**Results for point defects in crystals that contain bromine: distance to the site's neighbours and change in volume per atom**

Below are the distance to the site's neighbours and change in volume per atom for 8 point defects in crystals that contain bromine. I obtained every value from MACE-MPA-0+D3(BJ) calculations run in MACE 0.3.16.

```
crystal,crystal structure,defect,mean distance to neighbours (Å),change in volume (%)
BeBr2,Ibam,5% Se,2.154,0.322
Mg2VBr6,P-31m,5.56% Se,2.527,-0.170
NiBr2,R-3m,14.3% In,2.693,3.799
CdHgI2Br2,P-4m2,"Te-doped, cell of 24 atoms",2.774,1.926
BiSBr,Pnma,"Ge-doped, cell of 24 atoms",2.799,-0.473
Ba2BrClF2,P4mm,"O-doped, cell of 24 atoms",2.990,0.261
LaBr3,P6_3/m,"Se-doped, cell of 24 atoms",3.442,0.277
KBr,CsCl type,"Te-doped, cell of 32 atoms",3.449,2.845
```

I find the largest distance to the site's neighbours for Te-doped KBr, at 3.449 Å, and the smallest distance to the site's neighbours for BeBr2 with 5% Se, at 2.154 Å. In this table, the distance to the site's neighbours and the change in volume per atom show no clear connection. Although Te-doped CdHgI2Br2 (2.774 Å) and Ge-doped BiSBr (2.799 Å) are nearly equal in distance to the site's neighbours, they differ clearly in change in volume per atom, with 1.926 % and -0.473 % respectively.